The work function and mean nearest-neighbour distance of films that contain vanadium

Calculations with r2SCAN in the unnamed code give the work function and mean nearest-neighbour distance of the 9 films that contain vanadium listed in the table below.

```json
[
  {"crystal": "TiVC2(110)", "crystal structure": "P4/mmm", "film": "8.4 Å", "work function (eV)": 4.08, "mean nearest-neighbour distance (Å)": 2.050},
  {"crystal": "CaVO3(100)", "crystal structure": "Pnma", "film": "10.6 Å", "work function (eV)": 4.07, "mean nearest-neighbour distance (Å)": 1.928},
  {"crystal": "V2C(11-20)", "crystal structure": "CdI2 type", "film": "5.7 Å", "work function (eV)": 3.66, "mean nearest-neighbour distance (Å)": 1.960},
  {"crystal": "Nb3V13Pt2(101)", "crystal structure": "–", "film": "11 Å, Nb at the surface", "work function (eV)": 3.62, "mean nearest-neighbour distance (Å)": 2.531},
  {"crystal": "V2In(100)", "crystal structure": "I4/mmm", "film": "4.7 Å", "work function (eV)": 3.63, "mean nearest-neighbour distance (Å)": 2.476},
  {"crystal": "TiV2C2(11-20)", "crystal structure": "–", "film": "7 Å, Ti at the surface", "work function (eV)": 3.57, "mean nearest-neighbour distance (Å)": 1.961},
  {"crystal": "TaVC2(110)", "crystal structure": "P4/mmm", "film": "8.7 Å", "work function (eV)": 3.80, "mean nearest-neighbour distance (Å)": 2.065},
  {"crystal": "VIr3(311)", "crystal structure": "Cu3Au type", "film": "5.7 Å", "work function (eV)": 4.75, "mean nearest-neighbour distance (Å)": 2.548},
  {"crystal": "NbVC2(11-20)", "crystal structure": "P-6m2", "film": "7.3 Å", "work function (eV)": 3.58, "mean nearest-neighbour distance (Å)": 2.031}
]
```

The work function spans a range from 3.57 eV for TiV2C2(11-20) up to 4.75 eV for VIr3(311). In this set of crystals, knowing the work function tells us little about the mean nearest-neighbour distance. The two show no clear connection. A similar work function does not mean a similar mean nearest-neighbour distance, as V2C(11-20) and Nb3V13Pt2(101) show. Their work function is 3.66 eV and 3.62 eV, their mean nearest-neighbour distance 1.960 Å and 2.531 Å.